### Crystals that contain titanium compared by volume per atom and density

We calculated the volume per atom and density of 18 crystals that contain titanium with PET-OMat-S, running the calculations in UPET. The table gathers the results. Unlike the other values, the mean atomic mass is simply worked out from the formula of each crystal. It is worth remembering that not all of these crystals may be possible to make. Calculations like these cannot tell us that, and some exist only on paper.

| crystal | mean atomic mass (u) | volume per atom (Å³) | density (g/cm³) |
|---|---|---|---|
| ZrHf2TiO8 (P1) | 52.0 | 11.487 | 7.518 |
| TiPt (CsCl type) | 121.5 | 16.023 | 12.589 |
| TiAlRu2 (P4/mmm) | 69.2 | 14.062 | 8.177 |
| TiSi3O8 (Cmmm) | 21.7 | 8.693 | 4.141 |
| TiO2 (P4_2/nmc) | 26.6 | 10.168 | 4.348 |
| Zr2TiTaSi8 (C222) | 53.0 | 15.557 | 5.657 |
| TiNbMn2O6 (R3) | 34.7 | 11.748 | 4.899 |
| Ti3CrN4 (P4/mmm) | 31.5 | 9.417 | 5.546 |
| ZrTi3Si4Ge4 (C2) | 53.1 | 15.828 | 5.575 |
| ZrHfTi4N6 (C2) | 45.4 | 10.466 | 7.209 |
| TiAlN2 (P3m1) | 25.7 | 11.495 | 3.715 |
| TiMoC (P3m1) | 51.9 | 12.688 | 6.798 |
| HfTiN2 (C2) | 63.6 | 10.758 | 9.816 |
| Ti6PdPt (P4/mmm) | 73.6 | 16.142 | 7.570 |
| CdTiO3 (Pna2_1) | 41.7 | 11.499 | 6.016 |
| Zr2Ti3 (R-3m) | 65.2 | 19.423 | 5.575 |
| TiNb (R-3m) | 70.4 | 18.115 | 6.452 |
| Ti4Si7Ge (C2) | 38.4 | 14.399 | 4.427 |

- Of all the crystals listed, Zr2Ti3 has the largest volume per atom and TiSi3O8 the smallest volume per atom, with 19.423 Å³ and 8.693 Å³.
- In this table, mean atomic mass and volume per atom tend to move in the same direction, with a higher mean atomic mass in most cases pairing with a larger volume per atom.
- The trend breaks for HfTiN2 and Ti4Si7Ge: HfTiN2 has a higher mean atomic mass (63.6 u, against 38.4 u for Ti4Si7Ge), but the volume per atom of HfTiN2 is smaller, at 10.758 Å³ against 14.399 Å³.